**Sheets that contain sulfur: ionisation energy and effective electron mass**

For 9 sheets that contain sulfur we have calculated the ionisation energy and effective electron mass with LDA, using GPAW 26.7.0, and the results are collected in the following table.

| crystal | form | ionisation energy (eV) | electron mass (mₑ) |
|---|---|---|---|
| Bi2S3 | single layer | 6.50 | 0.139 |
| Sn2Se3S | single layer | 6.22 | 0.308 |
| Zr2Se3S | single layer | 5.79 | 0.311 |
| SnS2 | 2 layers | 6.82 | 0.373 |
| GaS | 2 layers | 6.12 | 0.466 |
| PtSnS4 | single layer | 6.21 | 0.490 |
| Cd2SeS | single layer | 5.22 | 0.509 |
| PtSnSeS3 | single layer | 5.90 | 0.547 |
| SnS | single layer | 4.58 | 1.002 |

- The ionisation energy is highest for SnS2, where it reaches 6.82 eV, and lowest for SnS, where it comes to 4.58 eV.
- In most cases, a crystal with a larger effective electron mass has a lower ionisation energy, though this should be read as a tendency rather than a strict rule.
- PtSnS4 is one case that doesn't fit. Its effective electron mass of 0.490 mₑ is larger than the 0.311 mₑ of Zr2Se3S. Its ionisation energy of 6.21 eV is higher than the 5.79 eV of Zr2Se3S.
- We see the same kind of departure in SnS2 and Sn2Se3S. Of the two, SnS2 has the larger effective electron mass, with 0.373 mₑ against 0.308 mₑ for Sn2Se3S, and yet the ionisation energy of SnS2, 6.82 eV, is higher than that of Sn2Se3S, 6.22 eV.